# A comparison of lattice parameter a and density of states near the Fermi level across crystals with the half-Heusler structure

This table summarises the lattice parameter a and density of states near the Fermi level of 13 crystals with the half-Heusler structure. The values are not measured but were calculated with r2SCAN+rVV10 in VASP.

```
crystal   a (Å)  DOS within 0.2 eV of the Fermi level (states/eV per atom)
TiCoSi   5.5290                                                        1.8
LaPdSn   6.8338                                                        1.7
VRuSi    5.6774                                                        1.4
CoWSi    5.5112                                                        1.4
NbRuSi   5.8784                                                        1.2
YPdSn    6.5937                                                        1.0
ScPdSn   6.3563                                                        0.9
LiInSn   6.4620                                                        0.4
InCuSn   6.3250                                                        0.3
InNiSn   6.1466                                                        0.3
InAuSn   6.6013                                                        0.3
ZnAgN    5.4148                                                        0.2
ZnCuN    5.0614                                                        0.1
```

The density of states near the Fermi level ranges from 0.1 states/eV per atom for ZnCuN to 1.8 states/eV per atom for TiCoSi. Within this set of crystals, the lattice parameter a does not appear to depend on the density of states near the Fermi level in any systematic way. In the series ScPdSn 0.9 states/eV per atom, YPdSn 1.0 states/eV per atom, LaPdSn 1.7 states/eV per atom, a single element is replaced by the next one down its group, and the density of states near the Fermi level rises at each step.